Using VASP, the lattice parameter c, volume per atom and elastic constant C11 of 11 crystals with the wurtzite structure were calculated with PBE+D3(BJ). The results are tabulated below.

| crystal | c (Å) | volume per atom (Å³) | C11 (GPa) |
|---|---|---|---|
| GaN | 5.208 | 11.518 | 333 |
| ZnO | 5.268 | 12.134 | 193 |
| InN | 5.750 | 15.754 | 205 |
| BeTe | 6.501 | 21.779 | 123 |
| ZnSe | 6.571 | 22.687 | 101 |
| AlAs | 6.577 | 22.773 | 131 |
| GaAs | 6.604 | 22.910 | 130 |
| CdS | 6.757 | 25.167 | 81 |
| InP | 6.832 | 25.587 | 110 |
| CdSe | 7.071 | 28.661 | 68 |
| AlSb | 7.150 | 29.162 | 96 |

The elastic constant C11 is highest for GaN and lowest for CdSe, with values of 333 GPa and 68 GPa respectively. Where the lattice parameter c is larger, the elastic constant C11 is usually lower. Not all crystals follow this pattern. For AlAs, the lattice parameter c is 6.577 Å and thus larger than the 6.501 Å of BeTe, while the elastic constant C11 of AlAs (131 GPa) is higher than that of BeTe (123 GPa). Although the lattice parameter c is almost equal for GaN (5.208 Å) and ZnO (5.268 Å), the elastic constant C11 differs clearly, at 333 GPa against 193 GPa.